For 6 crystals of the CdI2 type that contain sulfur, the following table gives the band gaps. These values come from calculations with PBE, carried out in FLEUR MaX-R8.1. The structures used here were not relaxed with the same method but had been relaxed beforehand with PBE+D3(BJ). While the other values are calculated, the mean atomic mass simply follows from the chemical formula of each crystal.

| crystal | band gap (eV) | mean atomic mass (u) |
|---|---|---|
| ZrS2 | 0.651 | 51.8 |
| HfS2 | 0.834 | 80.9 |
| SnS2 | 1.224 | 60.9 |
| PtS2 | 0.000 | 86.4 |
| TiS2 | 0.000 | 37.3 |
| NbS2 | 0.000 | 52.3 |

- Along TiS2 0.000 eV, ZrS2 0.651 eV, HfS2 0.834 eV, where only one element changes down its group, the band gap increases from each crystal to the next.
- In this table, the mean atomic mass and the band gap show no clear relation to each other.
- ZrS2 and NbS2 have nearly the same mean atomic mass, 51.8 u and 52.3 u, yet their band gap differs clearly, at 0.651 eV and 0.000 eV respectively.